### Mean nearest-neighbour distance, density of states near the Fermi level, work function and surface energy of films that contain platinum

Ran 14 films that contain platinum in VASP 6.6.1 with PBEsol. The table lists the resulting mean nearest-neighbour distance, density of states near the Fermi level, work function and surface energy.

| crystal | crystal structure | film | mean nearest-neighbour distance (Å) | DOS within 0.2 eV of the Fermi level (states/eV per atom) | work function (eV) | surface energy (J/m²) |
|---|---|---|---|---|---|---|
| Ni6Pt(100) | C2/m | 15.0 Å | 2.4337 | 1.67 | 4.797 | 2.70 |
| FePt(110) | P4/mmm | 5.7 Å | 2.6253 | 1.02 | 5.111 | 2.55 |
| CoNiPt(110) | I4mm | 9.3 Å | 2.4288 | 1.27 | 5.198 | 2.49 |
| NiPtSi2(010) | Pmc2_1 | 17.3 Å | 2.3163 | 0.43 | 4.770 | 2.33 |
| CoPt(10-10) | R-3m | 3.8 Å | 2.4727 | 1.32 | 5.130 | 2.28 |
| CuPt(100) | C2/m | 14.6 Å | 2.5635 | 0.84 | 4.880 | 2.18 |
| PtIrSi2(010) | P2_1/m | 5.3 Å | 2.3525 | 0.44 | 4.901 | 2.12 |
| ZnCuPt2(110) | Heusler | 6.4 Å | 2.5658 | 0.52 | 5.234 | 1.80 |
| NiPt5Si3(010) | Amm2 | 16.9 Å | 2.3850 | 0.24 | 5.200 | 1.75 |
| PtGe2(100) | Pnnm | 5.8 Å | 2.4258 | 0.62 | 4.595 | 1.67 |
| PdPtSi2(010) | P2_1/m | 3.6 Å | 2.4087 | 0.63 | 4.975 | 1.44 |
| PdPtGe2(100) | Pmn2_1 | 5.5 Å | 2.4586 | 0.51 | 4.635 | 1.37 |
| LiMg2Pt(110) | Heusler | 9.0 Å | 2.6883 | 0.42 | 3.921 | 1.09 |
| CoPtSeO(11-20) | R3m | 9.2 Å | 2.0008 | 0.84 | 5.147 | 0.68 |

The work function of ZnCuPt2(110) is the largest here, 5.234 eV. That of LiMg2Pt(110) is the smallest, 3.921 eV. Sorting by work function says little about density of states near the Fermi level here.